Elastic constant C12, elastic constant C33, elastic constant C13 and elastic constant C44 across crystals of space group R-3m

We calculated elastic constant C12, elastic constant C33, elastic constant C13 and elastic constant C44 for 12 crystals of space group R-3m with rev-vdW-DF2, using VASP. The table gives the results.

```
crystal   C12 (GPa)  C33 (GPa)  C13 (GPa)  C44 (GPa)
As             41.1       43.5      29.13         42
As2Te2Se       22.3       39.8      23.15         22
P2Te2Se        24.7       43.4      21.39         20
SnPbCl4        17.6       16.1      15.33         10
La2GeCl2       22.2       25.1      14.03         11
CaCl2          14.5       17.8      13.05          8
La2GeBr2       18.7       27.3      12.88         10
MgGa2Se4       33.6       44.1      12.48         12
NiCl2          29.3       33.0      11.13          7
SnPbBr4        12.2       18.2      11.11          7
SnPbI4          9.6       19.5       8.94          7
MgCl2          18.6       27.3       8.64          6
```

The highest elastic constant C44 is found for As and the lowest elastic constant C44 for MgCl2, at 42 GPa and 6 GPa. The elastic constant C44 and the elastic constant C13 largely follow each other: a higher elastic constant C44 usually comes with a higher elastic constant C13. MgGa2Se4 departs from this. Its elastic constant C44 is higher than that of SnPbCl4 (12 GPa against 10 GPa), yet its elastic constant C13 is lower (12.48 GPa against 15.33 GPa).